## Computed volume per atom, elastic constant C11, elastic constant C44 and elastic constant C12 of selected crystals of two elements

The table below lists the volume per atom, elastic constant C11, elastic constant C44 and elastic constant C12 of 8 crystals of two elements, all calculated with SevenNet-0 in SevenNet.

```
crystal   structure  volume per atom (Å³)  C11 (GPa)  C44 (GPa)  C12 (GPa)
YPb3     Cu3Au type                29.261         55         11      46.66
YS        rock salt                21.267        193         13      42.68
InPd      CsCl type                18.109        121         24     115.66
CdPd         P4/mmm                17.603        126         42     100.26
InRh      CsCl type                17.037        186         57     143.75
Ti3Cu2       I4/mmm                15.122        142         64     145.78
Pd2Pt3       I4/mmm                15.688        307         82     123.47
MoB3           R-3m                 9.247        466        104     233.45
```

In most cases a larger volume per atom goes with a lower elastic constant C44. Pd2Pt3 goes against this. Its volume per atom is larger than that of Ti3Cu2 (15.688 Å³ against 15.122 Å³), yet its elastic constant C44 is higher (82 GPa against 64 GPa). The volume per atom ranges from 9.247 Å³ for MoB3 up to 29.261 Å³ for YPb3.